### Calculated volume per atom, density and elastic constant C13 across crystals that contain aluminium

We run MACE 0.3.16 with MACE-MPA-0 on 17 crystals that contain aluminium and report their calculated volume per atom, density and elastic constant C13 in the table. The mean atomic mass does not come from the calculations but follows from the formula.

```
crystal,volume per atom (Å³),mean atomic mass (u),density (g/cm³),C13 (GPa)
AlInIr6 (P4/mmm),15.1,162,17.8,218.92
Al4Pt3Rh (R3),14.5,100,11.4,132.35
TiAlCoPt (P4mm),13.9,82,9.8,155.63
HfAlCN (R3m),10.8,58,8.9,98.02
AlNiCuAg (P4mm),13.6,64,7.9,106.07
Lu2ScAlO6 (P4/mmm),11.2,52,7.6,87.05
HfAl3 (I4/mmm),16.9,65,6.4,47.69
AlNi2AgTe4 (I-42m),27.3,95,5.8,46.30
BaAlInO4 (R3m),14.7,49,5.5,93.31
Y2ScAlN4 (R3m),12.4,38,5.1,90.14
Al2Fe (I4/mmm),12.4,37,4.9,98.05
ScAlGa2O6 (R-3),10.5,31,4.8,69.90
ScAlGa2O6 (P-6m2),10.9,31,4.7,83.22
Al5GaAs3N3 (P3m1),16.0,39,4.1,84.21
Al4Sb2AsP (R3m),25.5,57,3.7,41.96
AlGa2P3 (P3m1),20.9,43,3.4,47.72
Sc2AlInS6 (R3),20.6,42,3.4,53.28
```

Crystals with a higher elastic constant C13 mostly have a higher density as well. Al5GaAs3N3 and AlNi2AgTe4 run against this tendency: Al5GaAs3N3 has the higher elastic constant C13 of the two (84.21 GPa against 46.30 GPa), yet its density, 4.1 g/cm³, is lower than that of AlNi2AgTe4, 5.8 g/cm³. AlInIr6 shows the highest elastic constant C13 in the table (218.92 GPa), while Al4Sb2AsP shows the lowest (41.96 GPa).